Density, density of states near the Fermi level and volume per atom of crystals that contain tungsten

The density, density of states near the Fermi level and volume per atom given here for 14 crystals that contain tungsten were calculated, with r2SCAN as the method and VASP 6.6.1 as the code. Keep in mind that the mean atomic mass comes from the formula alone, not from the calculations.

```
crystal    structure  density (g/cm³)  DOS within 0.2 eV of the Fermi level (states/eV per atom)  volume per atom (Å³)  mean atomic mass (u)
WC          wurtzite             13.0                                                        0.2                12.527                  97.9
NbWMoSi6        Imm2              7.2                                                        0.2                13.785                  60.1
TaNbWC3         I4mm             12.5                                                        0.4                10.941                  82.3
WCS             C2/m             10.6                                                        0.4                11.880                  76.0
TaGa6W          C2/m             10.6                                                        0.4                15.297                  97.9
NbW7           P-4m2             17.5                                                        0.4                16.412                 172.5
W2Mo           P-3m1             16.2                                                        0.4                15.890                 154.5
WMo           P4/nmm             14.7                                                        0.5                15.828                 139.9
WSi2          P4/mmm              8.4                                                        0.5                15.831                  80.0
ScHfW2Mo2       Imm2             11.9                                                        0.7                18.143                 130.5
HfTaWC         P-6m2             15.1                                                        0.8                15.241                 138.8
Cr3W2N5        P-6m2             10.9                                                        0.8                 9.051                  59.4
TaCo6W        P4/mmm             13.0                                                        0.9                11.486                  89.8
Ti2TaAlW4     P4/mmm             13.4                                                        1.1                16.079                 129.9
```

As a rule, the density tends to be higher where the mean atomic mass is higher. An example that does not fit is WSi2, whose mean atomic mass (80.0 u) is higher than that of Cr3W2N5 (59.4 u), although its density (8.4 g/cm³) is lower than that of Cr3W2N5 (10.9 g/cm³). Although the atoms of WSi2 are heavier than those of Cr3W2N5, each one occupies 15.831 Å³ compared with 9.051 Å³. Since density is mean atomic mass over volume per atom, this larger volume is what makes WSi2 the less dense crystal.

Not every crystal here is known to be makeable. Calculations of this kind cannot show that, and some of these crystals exist only on paper.